Below are maximum shift of a host atom and density of states near the Fermi level of 15 point defects in crystals that contain calcium. All values were calculated with PBEsol in Quantum ESPRESSO 7.5.

```
crystal     crystal structure                                                defect  max. shift of a host atom (Å)  DOS within 0.4 eV of the Fermi level (states/eV per atom)
CaCu5                  P6/mmm            Cu vacancy (8-fold site), cell of 35 atoms                          0.037                                                      0.405
CaMgNi4                 F-43m                   Ni-on-Mg antisite, cell of 24 atoms                          0.089                                                      1.103
CaPd2P2                I4/mmm                           P vacancy, cell of 24 atoms                          0.107                                                      0.413
CaHfZnIr                F-43m                   Ca-on-Zn antisite, cell of 32 atoms                          0.115                                                      0.580
CaZrPt6B                 P4mm                          Ca vacancy, cell of 35 atoms                          0.119                                                      0.322
CaIn2                P6_3/mmc                   Ca-on-In antisite, cell of 36 atoms                          0.131                                                      0.256
CaMn2Te3                P-3m1  Te vacancy (next to 3 Ca and 3 Mn), cell of 23 atoms                          0.147                                                      0.417
CaCo2P2                I4/mmm                    P-on-Co antisite, cell of 25 atoms                          0.160                                                      0.593
CaMnSi                 P4/nmm                   Si-on-Mn antisite, cell of 24 atoms                          0.185                                                      0.699
CaHfCd6                P4/mmm            Cd vacancy (site 1 of 2), cell of 31 atoms                          0.252                                                      0.637
Ba3CaRu2O9              P-3m1                          Ru vacancy, cell of 29 atoms                          0.341                                                      0.629
BaCaAu2Si2               Pmm2                          Ca vacancy, cell of 23 atoms                          0.511                                                      0.530
CaSi2                    R-3m                      C interstitial, cell of 25 atoms                          0.670                                                      0.207
SrCa6Pb                P4/mmm                     Pb interstitial, cell of 33 atoms                          0.972                                                      0.865
CaLi4MgSi2                R3m                          Mg vacancy, cell of 31 atoms                          1.345                                                      0.268
```

In this table the density of states near the Fermi level and the maximum shift of a host atom show no clear relation. The 4 crystals that contain silicon have a mean maximum shift of a host atom of 0.678 Å, the others one of 0.225 Å. The maximum shift of a host atom is largest for the Mg vacancy in CaLi4MgSi2, at 1.345 Å, and smallest for the Cu vacancy in CaCu5, at 0.037 Å.